Below are calculated minimum direct gap, electron affinity and ionisation energy for 14 films that contain gallium. The calculations used revPBE and ran in GPAW. A separate method, PBE, was used earlier to relax the crystal structures.

```
crystal         crystal structure                    film  minimum direct gap (eV)  electron affinity (eV)  ionisation energy (eV)
GaInAsP(11-20)                R3m                   8.3 Å                      1.3                   3.788                     5.1
GaInAsN(11-20)               P3m1                   5.6 Å                      0.7                   4.338                     4.6
GaInP2(11-20)                P3m1                   4.0 Å                      2.1                   3.610                     5.6
Ga3As2P(100)                 Imm2                   4.0 Å                      2.0                   3.358                     5.2
AlGa4P5(100)                 Imm2                   5.8 Å                      0.9                   4.855                     5.4
AlGaInP3(010)                  Cm                   8.0 Å                      1.7                   3.924                     5.4
GaAlSb2(11-20)                R3m                   4.4 Å                      1.5                   3.453                     4.7
Ga4AsP2N(100)                   –   8 Å, N at the surface                      1.4                   3.890                     5.3
AlGaAsN(11-20)                R3m                   5.3 Å                      0.6                   4.067                     4.6
Ga2AsP(100)                     –  8 Å, As at the surface                      1.9                   3.646                     5.3
GaCuS2(110)                 I-42d                   3.8 Å                      2.2                   3.481                     5.7
GaP(10-10)               wurtzite                  10.1 Å                      1.7                   3.574                     5.2
AlGa2P2N(100)                Imm2                   5.5 Å                      0.5                   4.595                     4.9
AlGa2N3(010)                 Imm2                   9.5 Å                      2.2                   3.680                     5.7
```

In most cases, the crystal with the larger minimum direct gap also has the higher ionisation energy. Not every crystal fits. Ga3As2P(100) has a larger minimum direct gap than AlGa4P5(100), 2.0 eV against 0.9 eV. Yet its ionisation energy is lower, 5.2 eV against 5.4 eV.